## Volume per atom, minimum optical phonon frequency and maximum zone-centre phonon frequency without LO shift of crystals that contain silicon

The numbers in this table are calculated, not measured: volume per atom, minimum optical phonon frequency and maximum zone-centre phonon frequency without LO shift for 13 crystals that contain silicon, from Tersoff runs in LAMMPS. The mean atomic mass doesn't depend on the calculations at all. It follows from the formula.

```
crystal,structure,volume per atom (Å³),min. optical phonon at Γ (cm⁻¹),mean atomic mass (u),"max. phonon at Γ, no LO shift (cm⁻¹)"
Si7Ge,Cm,20.332,143.0,34,529.97
Si7Ge,Pmm2,20.333,137.0,34,531.12
Si7Ge,P-4m2,20.335,135.0,34,528.66
Si5Ge,P2/m,20.436,118.4,36,529.92
Si3Ge,P-4m2,20.641,208.8,39,517.97
Si3Ge,Pmc2_1,20.642,120.9,39,523.17
SiGe,wurtzite,21.272,126.1,50,446.54
SiGe,P6_3/mmc,21.280,76.7,50,502.16
Si7Ge,Cmm2,21.612,129.0,34,568.30
SiGe2,I-4m2,21.711,136.6,58,440.70
SiGe3,P2_1/m,21.933,108.0,61,493.54
SiGe7,Pmm2,22.279,109.7,67,423.66
SiGe9,R3m,22.347,61.2,68,423.91
```

The volume per atom runs from 20.332 Å³ for Si7Ge (Cm) up to 22.347 Å³ for SiGe9. There is a general tendency for a larger volume per atom to come with a higher mean atomic mass. Si7Ge (Cmm2) and Si3Ge (P-4m2) don't fit this. The volume per atom of Si7Ge (Cmm2) is larger (21.612 Å³ vs. 20.641 Å³), but its mean atomic mass of 34 u is lower than the 39 u of Si3Ge (P-4m2).